## Calculated ionisation energy, surface energy and minimum direct gap of films with (110) faces

We computed the ionisation energy, surface energy and minimum direct gap of 8 films with (110) faces at the PBEsol level in VASP, and the table gathers the values.

```
crystal         crystal structure    film  ionisation energy (eV)  surface energy (J/m²)  minimum direct gap (eV)
Pb4TeSe2S(110)               P4mm  15.4 Å                   4.381                    0.2                     0.44
Mg2ZnSnO4(110)               I4mm  10.9 Å                   4.601                    0.3                     1.72
MgS(110)                rock salt  20.1 Å                   5.061                    1.0                     1.76
GeS2(110)                   I-42d  13.8 Å                   6.632                    0.6                     1.98
Ca3CdO4(110)               P4/mmm   7.1 Å                   4.205                    0.7                     2.18
Cd2As2O7(110)                C2/m  10.9 Å                   7.305                    0.5                     2.19
Mg4ZnO5(110)               I4/mmm   6.3 Å                   4.859                    1.0                     3.00
AlGaO3(110)                  C2/m   5.8 Å                   7.120                    1.2                     3.14
```

- AlGaO3(110) has the largest minimum direct gap in the table, at 3.14 eV, and Pb4TeSe2S(110) has the smallest minimum direct gap, at 0.44 eV.
- Crystals with a larger minimum direct gap mostly show a higher surface energy too, although not every pair need follow this.
- Compare Cd2As2O7(110) and MgS(110). Cd2As2O7(110) has the larger minimum direct gap, 2.19 eV against 1.76 eV, yet the surface energy of Cd2As2O7(110), at 0.5 J/m², is lower than the 1.0 J/m² of MgS(110).
- Splitting the table, we find a mean minimum direct gap of 1.39 eV for the 3 crystals that contain sulfur and of 2.45 eV for all others.